For 14 point defects in crystals that contain arsenic, the table reports change in volume per atom and distance to the site's neighbours as obtained from calculations with PBE. These calculations were carried out in VASP.

| crystal | crystal structure | defect | change in volume (%) | mean distance to neighbours (Å) |
|---|---|---|---|---|
| B3SbAs2 | Cm | Ge-doped, cell of 36 atoms | -0.08 | 2.1298 |
| In3AsP2 | P3m1 | Ru-doped, cell of 24 atoms | -2.88 | 2.3144 |
| Ga3In3AsP5 | Cm | 16.7% Zn | -2.41 | 2.4361 |
| Al3Ga3SbAs5 | P3m1 | 16.7% Si | -0.10 | 2.4489 |
| Al2GaAs3 | I-4m2 | 16.7% S | -0.29 | 2.4833 |
| GaInAs2 | P3m1 | Ge-doped, −1.5% biaxial strain in the (0001) plane, cell of 36 atoms | 0.10 | 2.5505 |
| YCuAs2 | P4/nmm | Sn-doped, cell of 32 atoms | 1.49 | 2.6236 |
| AlAs | zinc blende | Cd-doped, cell of 32 atoms | 1.27 | 2.6299 |
| AlIn2Sb2As | P3m1 | 12.5% Mg | -1.07 | 2.6983 |
| GaIn2As3 | I-4m2 | 25% Sn | 2.58 | 2.7053 |
| TaSiAs | P4/nmm | 25% Zr | 2.55 | 2.7503 |
| AlIn2As2P | P3m1 | Pb-doped, cell of 24 atoms | 2.17 | 2.7560 |
| Li4Zn4As3P | P-43m | Te-doped, cell of 24 atoms | 4.97 | 2.8176 |
| BaCr2As2 | I4/mmm | Cs-doped, cell of 25 atoms | 1.39 | 3.4690 |

Te-doped Li4Zn4As3P shows the largest change in volume per atom in the table, with 4.97 %. Ru-doped In3AsP2 lies at the other end, with -2.88 %. Where the distance to the site's neighbours is larger, the change in volume per atom is usually larger as well. The trend does not hold for Cs-doped BaCr2As2 relative to GaIn2As3 with 25% Sn. The distance to the site's neighbours is larger for Cs-doped BaCr2As2 (3.4690 Å) than for GaIn2As3 with 25% Sn (2.7053 Å). The change in volume per atom of Cs-doped BaCr2As2 (1.39 %) is nonetheless smaller than that of GaIn2As3 with 25% Sn (2.58 %). A further exception is AlIn2Sb2As with 12.5% Mg, which has a larger distance to the site's neighbours than Ge-doped B3SbAs2 (2.6983 Å against 2.1298 Å). Its change in volume per atom, however, is smaller, at -1.07 % against -0.08 %. The distance to the site's neighbours is almost identical for AlIn2Sb2As with 12.5% Mg (2.6983 Å) and GaIn2As3 with 25% Sn (2.7053 Å). The change in volume per atom, by contrast, is -1.07 % for AlIn2Sb2As with 12.5% Mg and 2.58 % for GaIn2As3 with 25% Sn.